The table below lists the substitution energy and density of states near the Fermi level of 10 platinum-doped crystals, all calculated with PBEsol in the unnamed plane-wave code.

```
crystal     crystal structure                                                              defect  substitution energy (eV)  DOS within 0.4 eV of the Fermi level (states/eV per atom)
NbN                   WC type                                          Pt-doped, cell of 36 atoms                     4.658                                                      0.161
AlRh                CsCl type                                          Pt-doped, cell of 32 atoms                     0.462                                                      0.386
InPd3                  I4/mmm                                          Pt-doped, cell of 32 atoms                     0.180                                                      0.593
Cd3Pd              Cu3Au type                                          Pt-doped, cell of 32 atoms                     0.173                                                      0.324
HfTiIr2Si4                 Pm                                          Pt-doped, cell of 32 atoms                    -0.087                                                      0.492
NiPdSiGe               Pmc2_1                                          Pt-doped, cell of 32 atoms                    -0.221                                                      0.288
RhMo                     R-3m  Pt-doped, −1% biaxial strain in the (0001) plane, cell of 32 atoms                    -0.280                                                      0.945
In                     I4/mmm                                          Pt-doped, cell of 32 atoms                    -0.341                                                      0.444
FeCo3                   P-6m2                                          Pt-doped, cell of 36 atoms                    -0.548                                                      1.160
ThPd                     Pnma                                          Pt-doped, cell of 32 atoms                    -0.861                                                      0.877
```

The substitution energy ranges from -0.861 eV for Pt-doped ThPd up to 4.658 eV for Pt-doped NbN. Broadly, the crystals with a higher density of states near the Fermi level are the ones with a lower substitution energy, though there are exceptions. It doesn't hold for Pt-doped InPd3 and Pt-doped NiPdSiGe. With 0.593 states/eV per atom against 0.288 states/eV per atom, Pt-doped InPd3 has the higher density of states near the Fermi level of the two, yet its substitution energy (0.180 eV) is higher than that of Pt-doped NiPdSiGe (-0.221 eV). Note on the defects: they are neutral, and the reference for added or removed atoms is the pure elements.